### Minimum direct gaps of crystals of space group P3m1

The following table gives minimum direct gaps for 18 crystals of space group P3m1, as calculated by SIESTA 5.4.2 at the vdW-DF-cx level. Structure relaxation was carried out with PBE+D3(BJ) prior to the calculations reported here. Mean atomic masses are obtained from the formulas and are independent of the calculations.

```
crystal	mean atomic mass (u)	minimum direct gap (eV)
W3MoSe5S3	94.88	1.118
TiSn3Se5S3	74.59	0.398
WSeS	98.29	1.325
WMoSe2S2	83.64	0.814
W2Mo2Se3S5	79.73	0.656
ZrHfSnS6	64.53	1.437
GaInSeS	73.89	0.685
LiScS2	29.00	1.365
WMoTeS3	83.93	0.847
Ga8Te3Se3S2	77.60	0.229
W2Mo2Se7S	95.37	1.304
W2Mo2SeS7	71.91	1.595
HfSeS	96.51	1.530
Mo2Se3S	76.81	1.255
ZrAsBr	82.02	1.617
WMoSe3S	91.46	1.322
W2Se3S	106.11	1.388
Al8Te3Se3S2	56.23	1.255
```

No clear dependence of mean atomic mass on minimum direct gap is apparent in these data. Similar minimum direct gap does not imply similar mean atomic mass: LiScS2 has 1.365 eV and 29.00 u, W2Se3S has 1.388 eV and 106.11 u. Not all of these crystals are necessarily makeable. The calculations do not address this, and some crystals exist only on paper.